**Computed maximum gap near the Fermi level and outward shift of the neighbours of point defects in crystals that contain titanium**

Below are the maximum gap near the Fermi level and outward shift of the neighbours of 17 point defects in crystals that contain titanium. All values were calculated with r2SCAN using the unnamed plane-wave code.

```
crystal     crystal structure                                                                  defect  max. gap near the Fermi level (eV)  mean outward shift of neighbours (Å)
TiSnS4                   Imma                                     Sn-on-Ti antisite, cell of 36 atoms                               0.559                                 0.105
Ti3GeO8                  C2/m                               O vacancy (site 1 of 3), cell of 47 atoms                               1.290                                 0.071
HfTi2VO8                   Pm                               O vacancy (site 4 of 8), cell of 23 atoms                               1.435                                 0.244
TiO2                 P4_2/mnm                                            Ti vacancy, cell of 47 atoms                               1.649                                 0.185
Ti3PbO8                  Cmmm                O vacancy (next to 1 O, 1 Pb and 2 Ti), cell of 23 atoms                               2.012                                −0.173
Sr2TiO4                  Immm  Sr vacancy, −0.75% biaxial strain in the (100) plane, cell of 34 atoms                               2.075                                 0.121
Hf3Ti3N4O6               Amm2               Hf-on-Ti antisite (next to 3 N and 3 O), cell of 48 atoms                               2.341                                 0.069
ZrHfTi2O8                Pmm2                       Hf-on-Ti antisite (site 2 of 2), cell of 24 atoms                               2.582                                 0.087
ZrTi2Pb3O9               Cmm2                                     Zr-on-Ti antisite, cell of 30 atoms                               2.663                                 0.144
ZrTi3O8                    Pm                               O vacancy (site 2 of 8), cell of 23 atoms                               2.712                                −0.124
Ba2TiSnO6                Amm2                                            Sn vacancy, cell of 39 atoms                               2.856                                 0.141
Ba2ZrTiO6               Fm-3m                                     Ti-on-Zr antisite, cell of 40 atoms                               2.862                                −0.076
BaSrZrTiO6              F-43m                                            Sr vacancy, cell of 39 atoms                               3.021                                 0.125
ThTi2O6                  C2/c                                     Th-on-Ti antisite, cell of 36 atoms                               3.331                                 0.208
ZrHfTiGeO8                I-4                                     Zr-on-Ge antisite, cell of 60 atoms                               3.672                                 0.200
Zr2HfTiO8               I-42m                                     Hf-on-Zr antisite, cell of 48 atoms                               3.902                                −0.011
TiSi2O6                  C222                                     Si-on-Ti antisite, cell of 36 atoms                               4.518                                −0.172
```

For this set of crystals, maximum gap near the Fermi level and outward shift of the neighbours vary without any clear connection. Of all entries, the Si-on-Ti antisite in TiSi2O6 has the largest maximum gap near the Fermi level, at 4.518 eV, and the Sn-on-Ti antisite in TiSnS4 the smallest, at 0.559 eV. Close in maximum gap near the Fermi level (2.856 eV and 2.862 eV), the Sn vacancy in Ba2TiSnO6 and the Ti-on-Zr antisite in Ba2ZrTiO6 are clearly apart in outward shift of the neighbours (0.141 Å and −0.076 Å).